Debye temperature, product of resistivity and mean free path, Drude plasma energy and density across a set of crystals of two elements

For this exercise we calculated the Debye temperature, product of resistivity and mean free path, Drude plasma energy and density of 15 crystals of two elements with r2SCAN, using the unnamed plane-wave code, and collected the results in the table.

| crystal | structure | elastic Debye temperature (K) | resistivity × mean free path (×10⁻¹⁶ Ω m²) | Drude plasma energy (eV) | density (g/cm³) |
|---|---|---|---|---|---|
| TiN | rock salt | 952.41 | 6.0 | 7.859 | 5.42 |
| NiW | P4/mmm | 372.83 | 6.8 | 6.409 | 15.39 |
| TiMo2 | CdI2 type | 385.21 | 7.0 | 5.969 | 8.44 |
| CuIr | Pmmn | 335.30 | 7.7 | 5.334 | 16.10 |
| Nb2Mo3 | R-3m | 399.62 | 8.4 | 6.882 | 9.53 |
| TiAl | P4/mmm | 589.75 | 9.2 | 4.983 | 3.87 |
| AgAu3 | Cu3Au type | 156.50 | 9.5 | 8.315 | 16.66 |
| LiMg | CsCl type | 454.95 | 9.8 | 7.282 | 1.28 |
| Ag3Pt | Cu3Au type | 221.61 | 10.6 | 7.126 | 12.96 |
| AuSn | NiAs type | 167.36 | 11.0 | 7.487 | 11.40 |
| PtSn2 | fluorite | 192.76 | 14.6 | 5.894 | 10.54 |
| MoP2 | C2/m | 618.91 | 31.2 | 2.652 | 5.97 |
| TiPt3 | Cu3Au type | 351.73 | 35.8 | 2.539 | 17.44 |
| WGe2 | I4/mmm | 476.40 | 38.5 | 2.843 | 12.10 |
| WSi2 | I4/mmm | 633.06 | 51.7 | 2.720 | 9.91 |

Compare the density with the Debye temperature: where the first is higher, the second is usually lower. NiW and PtSn2 go against this. The density is higher for NiW (15.39 g/cm³) than for PtSn2 (10.54 g/cm³), whereas the Debye temperature of NiW, 372.83 K, is higher than that of PtSn2, 192.76 K.

The Debye temperature is highest for TiN, at 952.41 K, and lowest for AgAu3, at 156.50 K. The 3 crystals that contain platinum have a mean Debye temperature of 255.37 K, the others one of 461.86 K.